The distance to the site's neighbours and change in volume per atom of 10 copper-doped crystals have been calculated with PBE+D3(BJ), using VASP. The results are collected in the following table.

\begin{tabular}{lrrrr}
\hline
crystal & crystal structure & defect & mean distance to neighbours (Å) & change in volume (\%) \\
\hline
ZnSiN2 & R3m & Cu-doped, cell of 28 atoms & 1.98 & -0.678 \\
BeI2 & Ibam & Cu-doped, cell of 30 atoms & 2.57 & -0.210 \\
MgAl2Se2S2 & R-3m & Cu-doped, −2.4\% biaxial strain in the (0001) plane, cell of 28 atoms & 2.46 & -0.422 \\
MnBi2Te4 & R-3m & Cu-doped, cell of 28 atoms & 2.82 & -1.844 \\
HgIBr & P-4m2 & Cu-doped, cell of 24 atoms & 2.44 & -3.370 \\
ZnSnTe2 & R3m & Cu-doped, cell of 28 atoms & 2.52 & -1.791 \\
MnCl2 & P4\_2/nmc & Cu-doped, cell of 24 atoms & 2.28 & -1.640 \\
NiO2 & P-3m1 & Cu-doped, −0.5\% biaxial strain in the (0001) plane, cell of 27 atoms & 1.93 & -0.393 \\
Mg2IBr3 & P3m1 & Cu-doped, cell of 24 atoms & 2.65 & -1.926 \\
CdMoTeO6 & P-42\_1m & Cu-doped, cell of 36 atoms & 2.01 & -1.853 \\
\hline
\end{tabular}

Of all entries, Cu-doped BeI2 has the largest change in volume per atom, at -0.210 %, while Cu-doped HgIBr has the smallest, at -3.370 %. Across these crystals, the change in volume per atom gives no clear indication of the distance to the site's neighbours.